# Crystals of three elements compared by net spin moment per atom, formation energy and degree of spin polarisation near the Fermi level

The table below lists the net spin moment per atom, formation energy and degree of spin polarisation near the Fermi level of 7 crystals of three elements. I calculated all values with PBEsol in Quantum ESPRESSO 7.5.

```
crystal	net moment per atom (μB)	formation energy (eV/atom)	degree of spin polarisation (%)
GaFe2Co3 (P4/mmm)	1.622	-0.1332	22.99
Fe2Co3Ni3 (P4mm)	1.492	-0.0428	59.24
FeCoNi2 (R-3m)	1.380	0.0056	65.02
Co2NiCu (R3m)	0.936	0.0369	60.83
AlCo2Mo (Heusler)	0.640	-0.1931	9.26
Mn3AlN (Pm-3m)	0.568	-0.4961	27.95
FeCoB2 (Imma)	0.336	-0.4168	32.99
```

I see a general tendency for the formation energy to be higher when the degree of spin polarisation near the Fermi level is higher. It is a tendency, not a law. The tendency does not hold for Mn3AlN compared with AlCo2Mo. Although the degree of spin polarisation near the Fermi level of Mn3AlN is higher (27.95 % against 9.26 %), its formation energy, -0.4961 eV/atom, is lower than the -0.1931 eV/atom of AlCo2Mo. The 3 crystals that contain nickel average -0.0001 eV/atom in formation energy. The remaining ones average -0.3098 eV/atom.